Distance to the site's neighbours and change in volume per atom for a set of point defects in crystals that contain selenium

In this example we computed the distance to the site's neighbours and change in volume per atom of 9 point defects in crystals that contain selenium. Every calculation used r2SCAN and was run in the unnamed code.

```
crystal    crystal structure                      defect  mean distance to neighbours (Å)  change in volume (%)
Zn2TeSe                P-4m2   S-doped, cell of 32 atoms                           2.3730                 −2.37
InMo3Se3              P6_3/m                    16.7% Cl                           2.6500                 −0.09
ZnSe             zinc blende  Fe-doped, cell of 54 atoms                           2.4507                  0.04
Zn2SeS                  P3m1  Mg-doped, cell of 32 atoms                           2.4701                  0.96
ZnAl2Se4                 I-4                      10% Ge                           2.5453                  1.04
Zn4SeS3                P-43m  Ga-doped, cell of 32 atoms                           2.4862                  1.28
HfTiSe4                   Pc  Sb-doped, cell of 24 atoms                           2.7874                  1.29
Sn2PbSe2S               P3m1                      25% Bi                           2.9460                  1.48
Cd5Se2S3                 R3m                      25% Sb                           2.8258                  1.58
```

Next we compared the change in volume per atom with the distance to the site's neighbours. Crystals with a larger change in volume per atom mostly had a larger distance to the site's neighbours as well, though not in every case. The trend did not hold for every pair. Mg-doped Zn2SeS had the larger change in volume per atom (0.96 % against −0.09 %), yet its distance to the site's neighbours (2.4701 Å) was smaller than that of InMo3Se3 with 16.7% Cl (2.6500 Å). The largest distance to the site's neighbours in the table belonged to Sn2PbSe2S with 25% Bi, with 2.9460 Å, and the smallest to S-doped Zn2TeSe, with 2.3730 Å. The mean distance to the site's neighbours was 2.4651 Å for the 5 crystals that contain zinc and 2.8023 Å for all the others.